For each of 9 crystals of 5 elements, the Young's modulus, electronic permittivity and effective electron mass were calculated with PBEsol using the unnamed plane-wave code and are given in the table below.

```
crystal        structure  Young's modulus (GPa)  electronic relative permittivity  electron mass (mₑ)
Zn2AlAgSeS3           Cm                     72                             6.506               0.166
Cs2LiGaH5F            Cm                     26                             3.408               0.443
Na2LiTaSe3S           Cm                     10                             2.730               1.639
La2HSeSF           P-6m2                    127                             7.106               0.405
Cs3Rb3I2BrCl3       Cmm2                     20                             3.123               0.314
Mg4SiGeSn2N8          P1                    188                             5.377               0.230
RbKAlAgF6          F-43m                     41                             2.317               0.533
Cs3Rb3IBr2Cl3       Cmm2                     22                             3.055               0.318
NaCdAgSiS4           I-4                     41                             5.518               0.237
```

Crystals with a higher Young's modulus mostly have a higher electronic permittivity as well. RbKAlAgF6 departs from the tendency relative to Cs3Rb3I2BrCl3: a higher Young's modulus (41 GPa against 20 GPa) with a lower electronic permittivity (2.317 against 3.123).